### Crystals that contain zirconium and their density, maximum zone-centre phonon frequency without LO shift and volume per atom

The following table gives the density, maximum zone-centre phonon frequency without LO shift and volume per atom for 7 crystals that contain zirconium. Every entry is the result of a SevenNet-l3i5 calculation performed with SevenNet.

\begin{tabular}{lrrr}
\hline
crystal & density (g/cm³) & max. phonon at Γ, no LO shift (cm⁻¹) & volume per atom (Å³) \\
\hline
Ba2ZrHfO6 (Fm-3m) & 7.03 & 786.97 & 15.13 \\
BaSrZr2O6 (Pmm2) & 5.52 & 720.22 & 15.14 \\
SrZrAl2O6 (I-42m) & 5.25 & 719.98 & 10.41 \\
ZrSn2Pb3O9 (Pmm2) & 8.30 & 668.93 & 14.60 \\
Y2ZrS2N2 (P-6m2) & 4.51 & 616.63 & 19.01 \\
Zr3Ti3In2C2 (P4mm) & 6.44 & 567.05 & 17.29 \\
ZrHf3Se8 (I-42m) & 7.25 & 219.99 & 24.01 \\
\hline
\end{tabular}

The volume per atom ranges from 10.41 Å³ for SrZrAl2O6 to 24.01 Å³ for ZrHf3Se8. On the whole, crystals with a higher maximum zone-centre phonon frequency without LO shift have a smaller volume per atom, although there are exceptions. I note an exception in Ba2ZrHfO6 and SrZrAl2O6. Although Ba2ZrHfO6 has a higher maximum zone-centre phonon frequency without LO shift (786.97 cm⁻¹) than SrZrAl2O6 (719.98 cm⁻¹), its volume per atom of 15.13 Å³ is larger than the 10.41 Å³ found for SrZrAl2O6. The 4 crystals that contain oxygen have a mean volume per atom of 13.82 Å³, the others one of 20.10 Å³.